Change in volume per atom and distance to the site's neighbours of point defects in crystals that contain zinc

We worked through 12 point defects in crystals that contain zinc in VASP, computing the change in volume per atom and distance to the site's neighbours of each with PBEsol, and the results went into the table below.

| crystal | crystal structure | defect | change in volume (%) | mean distance to neighbours (Å) |
|---|---|---|---|---|
| Zn3SeS2 | Cm | 25% Sb | 5.810 | 2.5933 |
| ZnCd3Se2S2 | R3m | 25% Cl | 3.246 | 2.7663 |
| ZnCu2O4 | I4_1/amd | In-doped, cell of 28 atoms | 2.498 | 2.0704 |
| Zn3Al5 | P2/m | 8.33% Mg | 1.229 | 2.8589 |
| CaZn5 | P6/mmm | 3.33% Al | 0.443 | 2.6003 |
| MgZn4CdO6 | P3m1 | 6.25% Mn | 0.347 | 2.0122 |
| MgZn2O3 | P6_3mc | Fe-doped, cell of 36 atoms | 0.306 | 1.9628 |
| ZnTe | zinc blende | Ag-doped, cell of 32 atoms | 0.262 | 2.6987 |
| Mg2ZnCdTe4 | Cm | Sb-doped, cell of 32 atoms | -0.202 | 2.7357 |
| LiZn3 | P6_3/mmc | Cu-doped, cell of 24 atoms | -0.995 | 2.6598 |
| ZnAu2SnTe4 | I-42m | Al-doped, cell of 32 atoms | -1.635 | 2.6644 |
| MgZnSe2 | R3m | 25% P | -2.152 | 2.5007 |

For change in volume per atom, the range ran from -2.152 % for MgZnSe2 with 25% P up to 5.810 % for Zn3SeS2 with 25% Sb. Between change in volume per atom and distance to the site's neighbours we found no clear relation in this table. The 3 crystals that contain selenium had a mean change in volume per atom of 2.301 %, compared with 0.250 % for the others.